Calculated values of distance to the site's neighbours, density of states near the Fermi level and change in volume per atom for 11 selenium-doped crystals follow. Method: PBEsol. Program: unnamed code.

| crystal | crystal structure | defect | mean distance to neighbours (Å) | DOS within 0.4 eV of the Fermi level (states/eV per atom) | change in volume (%) |
|---|---|---|---|---|---|
| Zr5Te4 | I4/m | Se-doped, cell of 27 atoms | 2.80 | 0.6 | -0.97 |
| SrZn2Sb2 | P-3m1 | Se-doped, cell of 30 atoms | 2.70 | 0.1 | -0.82 |
| BaZn2P2 | I4/mmm | Se-doped, cell of 25 atoms | 2.62 | 0.1 | 0.98 |
| PdTe2 | CdI2 type | Se-doped, cell of 54 atoms | 2.59 | 0.5 | -0.52 |
| TiS | NiAs type | Se-doped, cell of 36 atoms | 2.52 | 0.6 | 0.88 |
| Pd4S | P-42_1c | Se-doped, cell of 40 atoms | 2.46 | 0.6 | 0.81 |
| BaRuO3 | R-3m | Se-doped, cell of 30 atoms | 2.38 | 0.6 | 5.81 |
| FeP | Pnma | Se-doped, +4.5% biaxial strain in the (001) plane, cell of 32 atoms | 2.37 | 0.6 | 0.47 |
| TiVRuC | P-3m1 | Se-doped, cell of 32 atoms | 2.30 | 0.7 | 3.65 |
| NbB | Cmcm | Se-doped, cell of 28 atoms | 2.21 | 0.3 | 3.16 |
| MnB2 | P6/mmm | Se-doped, cell of 24 atoms | 1.98 | 0.4 | 9.44 |

- The largest change in volume per atom belongs to Se-doped MnB2, at 9.44 %. The smallest change in volume per atom belongs to Se-doped Zr5Te4, at -0.97 %.
- Where the distance to the site's neighbours is larger, the change in volume per atom is usually smaller.
- Se-doped BaZn2P2 runs against this: its distance to the site's neighbours is larger than that of Se-doped FeP (2.62 Å against 2.37 Å), yet its change in volume per atom is larger (0.98 % against 0.47 %).
- For Se-doped BaRuO3 and Se-doped FeP the distance to the site's neighbours agrees closely (2.38 Å, 2.37 Å), while the change in volume per atom differs clearly (5.81 %, 0.47 %).